# Data on distance to the site's neighbours, substitution energy and change in volume per atom for point defects in crystals that contain cadmium

Listed below are 13 point defects in crystals that contain cadmium with their distance to the site's neighbours, substitution energy and change in volume per atom, as obtained from MACE-MPA-0 calculations in MACE.

```json
[
  {"crystal": "MnCd2S3", "crystal structure": "P3m1", "defect": "Cl-doped, cell of 24 atoms", "mean distance to neighbours (Å)": 2.73, "substitution energy (eV)": -0.2, "change in volume (%)": 0.82},
  {"crystal": "Zn2Cd2SeS3", "crystal structure": "P3m1", "defect": "N-doped, cell of 32 atoms", "mean distance to neighbours (Å)": 2.06, "substitution energy (eV)": 3.0, "change in volume (%)": -2.32},
  {"crystal": "CdAs2", "crystal structure": "I4_122", "defect": "Ga-doped, cell of 24 atoms", "mean distance to neighbours (Å)": 2.64, "substitution energy (eV)": 0.2, "change in volume (%)": -1.35},
  {"crystal": "ZnCd4Se2S3", "crystal structure": "R3m", "defect": "Cl-doped, cell of 30 atoms", "mean distance to neighbours (Å)": 2.82, "substitution energy (eV)": 0.0, "change in volume (%)": 1.46},
  {"crystal": "Cd5Te4Se", "crystal structure": "Cm", "defect": "P-doped, cell of 30 atoms", "mean distance to neighbours (Å)": 2.53, "substitution energy (eV)": 0.9, "change in volume (%)": -2.33},
  {"crystal": "In2CdO4", "crystal structure": "spinel", "defect": "Sb-doped, cell of 28 atoms", "mean distance to neighbours (Å)": 2.21, "substitution energy (eV)": 1.1, "change in volume (%)": 1.35},
  {"crystal": "Mg2CdO3", "crystal structure": "P-3m1", "defect": "P-doped, cell of 24 atoms", "mean distance to neighbours (Å)": 2.42, "substitution energy (eV)": 5.6, "change in volume (%)": 5.89},
  {"crystal": "MgZn3Cd2O6", "crystal structure": "P3m1", "defect": "Ag-doped, cell of 36 atoms", "mean distance to neighbours (Å)": 2.28, "substitution energy (eV)": 3.3, "change in volume (%)": 1.73},
  {"crystal": "AlInCdO4", "crystal structure": "Imma", "defect": "P-doped, cell of 28 atoms", "mean distance to neighbours (Å)": 2.37, "substitution energy (eV)": 5.6, "change in volume (%)": 3.68},
  {"crystal": "Mg2Cd2Te3S", "crystal structure": "Pmm2", "defect": "In-doped, cell of 32 atoms", "mean distance to neighbours (Å)": 2.87, "substitution energy (eV)": 0.5, "change in volume (%)": -0.51},
  {"crystal": "Cd3SeS2", "crystal structure": "P-3m1", "defect": "N-doped, cell of 24 atoms", "mean distance to neighbours (Å)": 2.46, "substitution energy (eV)": 3.2, "change in volume (%)": -0.82},
  {"crystal": "AlGaCdS4", "crystal structure": "P2", "defect": "Hg-doped, cell of 28 atoms", "mean distance to neighbours (Å)": 2.60, "substitution energy (eV)": 1.1, "change in volume (%)": 0.31},
  {"crystal": "CdSiN2", "crystal structure": "Pna2_1", "defect": "P-doped, cell of 32 atoms", "mean distance to neighbours (Å)": 2.17, "substitution energy (eV)": 2.3, "change in volume (%)": 3.98}
]
```

Of all entries, In-doped Mg2Cd2Te3S has the largest distance to the site's neighbours, 2.87 Å, and N-doped Zn2Cd2SeS3 the smallest distance to the site's neighbours, 2.06 Å. Crystals with a larger distance to the site's neighbours tend to have a lower substitution energy. The tendency does not hold in every case. Compare P-doped Mg2CdO3 and P-doped CdSiN2: the former has the larger distance to the site's neighbours (2.42 Å against 2.17 Å), but its substitution energy is higher (5.6 eV against 2.3 eV).